**Table of defect formation energy, outward shift of the neighbours and maximum shift of a host atom for oxygen vacancies**

The table below gives the defect formation energy, outward shift of the neighbours and maximum shift of a host atom of 10 oxygen vacancies, as calculated with PBEsol in CP2K 2026.2.

| crystal | crystal structure | defect | defect formation energy (eV) | mean outward shift of neighbours (Å) | max. shift of a host atom (Å) |
|---|---|---|---|---|---|
| PdN2O6 | – | O vacancy (site 1 of 3), sheet, cell of 35 atoms | 0.85 | 0.018 | 0.16 |
| SrW2O6 | C2/m | O vacancy (site 1 of 2), cell of 26 atoms | 5.68 | −0.034 | 0.18 |
| TiIrO4 | Cmmm | O vacancy (next to 1 Ir and 2 Ti), cell of 23 atoms | 3.91 | −0.054 | 0.49 |
| SrO | rock salt | O vacancy, cell of 31 atoms | 0.90 | 0.066 | 0.07 |
| InAgPt3O8 | R3m | O vacancy (site 4 of 4), cell of 25 atoms | 1.96 | −0.188 | 0.73 |
| RuO2 | P4_2/mnm | O vacancy, cell of 23 atoms | 3.87 | −0.024 | 0.04 |
| Sc2GaInO6 | P-3m1 | O vacancy (next to 3 Ga and 1 Sc), cell of 29 atoms | 3.83 | 0.291 | 0.85 |
| ZrHf3O8 | I-42m | O vacancy (next to 1 Hf and 1 Zr), cell of 23 atoms | 6.24 | −0.063 | 0.07 |
| Si3GeO8 | P1 | O vacancy (site 2 of 8), cell of 23 atoms | 3.93 | −0.188 | 0.46 |
| IrO2 | P4_2/mnm | O vacancy, cell of 23 atoms | 3.75 | −0.136 | 0.21 |

The values of maximum shift of a host atom lie between 0.04 Å, found for the O vacancy in RuO2, and 0.85 Å, found for the O vacancy in Sc2GaInO6. Within this set of crystals, the maximum shift of a host atom shows no evident dependence on the outward shift of the neighbours.

The defects are neutral, and their energies refer to atoms exchanged with the pure elements.